Outward shift of the neighbours, gap between filled and empty levels, defect formation energy and maximum shift of a host atom in point defects in crystals that contain zinc

The table lists the outward shift of the neighbours, gap between filled and empty levels, defect formation energy and maximum shift of a host atom of 6 point defects in crystals that contain zinc. All values were calculated with r2SCAN+D3(BJ)-ATM in the unnamed code.

| crystal | crystal structure | defect | mean outward shift of neighbours (Å) | gap between filled and empty levels (eV) | defect formation energy (eV) | max. shift of a host atom (Å) |
|---|---|---|---|---|---|---|
| ZnS | wurtzite | S vacancy, cell of 35 atoms | −0.3 | 2.530 | 4.270 | 0.549 |
| Mg2ZnO3 | P-3m1 | O vacancy (next to 6 Mg), cell of 23 atoms | 0.0 | 1.625 | 7.440 | 0.012 |
| Zn2Cd3Te3S2 | R3m | S vacancy (next to 3 Cd and 1 Zn), cell of 29 atoms | −0.2 | 0.748 | 3.472 | 0.720 |
| ZnSn3O4 | P-1 | Sn vacancy (site 3 of 3), cell of 31 atoms | 0.2 | 0.298 | 2.394 | 0.677 |
| Zn3TeO6 | R3 | Zn vacancy (site 1 of 3), cell of 39 atoms | 0.1 | 0.083 | 6.275 | 0.232 |
| Zn2BiSbO6 | R-3 | Zn-on-Sb antisite, cell of 40 atoms | 0.1 | 0.000 | 4.004 | 0.247 |

The gap between filled and empty levels and the outward shift of the neighbours tend to move in opposite directions. A larger gap between filled and empty levels usually goes with a smaller outward shift of the neighbours. An exception is the Sn vacancy in ZnSn3O4. Its gap between filled and empty levels of 0.298 eV is larger than the 0.000 eV of the Zn-on-Sb antisite in Zn2BiSbO6. Its outward shift of the neighbours of 0.2 Å is larger than the 0.1 Å of the Zn-on-Sb antisite in Zn2BiSbO6. The smallest gap between filled and empty levels belongs to the Zn-on-Sb antisite in Zn2BiSbO6 (0.000 eV). The largest belongs to the S vacancy in ZnS (2.530 eV). The energies are for neutral defects. Atoms are taken from or given to the pure elements.